The lattice parameter a, density and formation energy in this table belong to 7 crystals of space group I-43d and result from calculations with LDA in CP2K. Do not count the mean atomic mass among the results. You can work it out from the formula.

| crystal | a (Å) | density (g/cm³) | mean atomic mass (u) | formation energy (eV/atom) |
|---|---|---|---|---|
| Si3Bi4O12 | 10.189 | 6.983 | 58.53 | -2.16 |
| Sn3N4 | 7.371 | 6.836 | 58.88 | 0.01 |
| Ge3N4 | 6.729 | 5.972 | 39.13 | -0.42 |
| In4Si3O12 | 9.674 | 5.396 | 38.71 | -2.24 |
| Zr3N4 | 7.531 | 5.128 | 47.10 | -1.72 |
| Si3Sb4O12 | 10.100 | 4.921 | 40.17 | -2.17 |
| Si3N4 | 6.411 | 3.536 | 20.04 | -1.42 |

- Start with the extremes. Sn3N4 has the highest formation energy in the table, at 0.01 eV/atom. In4Si3O12 has the lowest, at -2.24 eV/atom.
- The formation energy and the lattice parameter a tend to move in opposite directions in this table. A crystal with a higher formation energy will most often have a smaller lattice parameter a. A few may break the pattern.
- The trend does not hold for every pair. Compare Si3Bi4O12 with In4Si3O12. The formation energy of Si3Bi4O12 is -2.16 eV/atom, that of In4Si3O12 is -2.24 eV/atom. But the lattice parameter a of Si3Bi4O12 is larger, at 10.189 Å against 9.674 Å.
- The values Si3N4 -1.42 eV/atom, Ge3N4 -0.42 eV/atom, Sn3N4 0.01 eV/atom form a clean series. Only one element changes, from group member to group member. The formation energy goes up at every step.